For 11 crystals that contain aluminium, the table gives the band gap, density, effective electron mass and volume per atom, all calculated in SIESTA at the PW91 level.

| crystal | band gap (eV) | density (g/cm³) | electron mass (mₑ) | volume per atom (Å³) |
|---|---|---|---|---|
| ScAlBi2O6 (R3) | 2.727 | 7.655 | 0.555 | 12.71 |
| ZnAlTlO4 (R3m) | 0.788 | 6.943 | 0.201 | 12.32 |
| LiHf2AlO6 (Pmm2) | 2.204 | 6.265 | 0.504 | 12.90 |
| Al2In3BN6 (P31m) | 0.804 | 5.490 | 0.137 | 12.43 |
| AlInO3 (Cm) | 1.785 | 5.449 | 0.244 | 11.57 |
| AlGaInN3 (P3m1) | 0.729 | 5.447 | 0.119 | 12.88 |
| ScAlSb2O6 (C2/m) | 1.166 | 5.333 | 0.221 | 12.81 |
| ScAlGa2O6 (R3) | 3.331 | 4.973 | 0.360 | 10.26 |
| Sc2AlInO6 (R3) | 3.260 | 4.788 | 0.457 | 11.37 |
| ScAlO3 (R3c) | 4.694 | 3.964 | 3.362 | 10.05 |
| Al2GaInAsP3 (Cm) | 1.133 | 3.643 | 0.106 | 23.15 |

- There is a general tendency here: the effective electron mass is mostly larger where the band gap is larger.
- ScAlGa2O6 doesn't follow this tendency: its band gap is larger than that of ScAlBi2O6 (3.331 eV against 2.727 eV), yet its effective electron mass is smaller (0.360 mₑ against 0.555 mₑ).
- On average, the band gap is 3.036 eV for the 5 crystals that contain scandium and 1.240 eV for the rest.